**Band gaps for crystals of space group Pmm2**

For 7 crystals of space group Pmm2 we ran PBEsol+D3 calculations in GPAW. The table shows the resulting band gaps. We did not relax the structures with the same method. They had already been relaxed with PBE. The mean atomic mass does not come out of the calculations but follows from the chemical formula.

| crystal | band gap (eV) | mean atomic mass (u) |
|---|---|---|
| MgZn3Te4 | 1.20 | 91 |
| InBSbAs | 0.00 | 81 |
| MgZn3Se4 | 1.32 | 67 |
| Be3BiP | 0.00 | 53 |
| MgZn3S4 | 2.12 | 44 |
| MgZn3O4 | 1.07 | 36 |
| Be3AsP | 0.22 | 27 |

Do not expect a monotonic group trend in band gap here. The series is MgZn3O4 1.07 eV, MgZn3S4 2.12 eV, MgZn3Se4 1.32 eV, MgZn3Te4 1.20 eV. Sorting by mean atomic mass does not bring any clear order into band gap for this set. The mean band gap is 1.43 eV for the 4 crystals that contain zinc and 0.07 eV for all others.